Crystals of four elements, calculated effective hole mass, minimum direct gap and formation energy

The effective hole mass, minimum direct gap and formation energy shown here for 9 crystals of four elements are calculated values. VASP was used, with OFR2 as the method.

```
crystal,structure,hole mass (mₑ),minimum direct gap (eV),formation energy (eV/atom)
CsMg4As2P,P4/mmm,1.080,1.43,-0.73
Na2AlGaS4,I-4,0.736,3.33,-1.18
Zr4PdPt3Ge4,P-43m,0.414,1.04,-1.01
AlCd2AgSe4,I-42m,0.372,0.98,-0.66
Mg2Zn2CdTe5,I-4m2,0.335,1.67,-0.65
Ga3BP2N2,P-4m2,0.242,0.30,-0.39
MgCd2HgSe4,I-42m,0.240,0.86,-0.71
GaCd2AgSe4,I-42m,0.213,0.59,-0.57
InCd2AgSe4,I-42m,0.145,0.37,-0.56
```

Crystals with a higher formation energy tend to have a smaller minimum direct gap. This does not hold for every pair. Mg2Zn2CdTe5 has a higher formation energy than Zr4PdPt3Ge4 (-0.65 eV/atom against -1.01 eV/atom), but a larger minimum direct gap (1.67 eV against 1.04 eV). When one element is replaced by the next one down its group, the minimum direct gap falls at each step: AlCd2AgSe4 0.98 eV, GaCd2AgSe4 0.59 eV, InCd2AgSe4 0.37 eV. The minimum direct gap of Na2AlGaS4, 3.33 eV, is the largest value in the table. At the other end, 0.30 eV is obtained for Ga3BP2N2. Among the listed crystals, 4 contain selenium. Their mean minimum direct gap is 0.70 eV, against 1.55 eV for the others.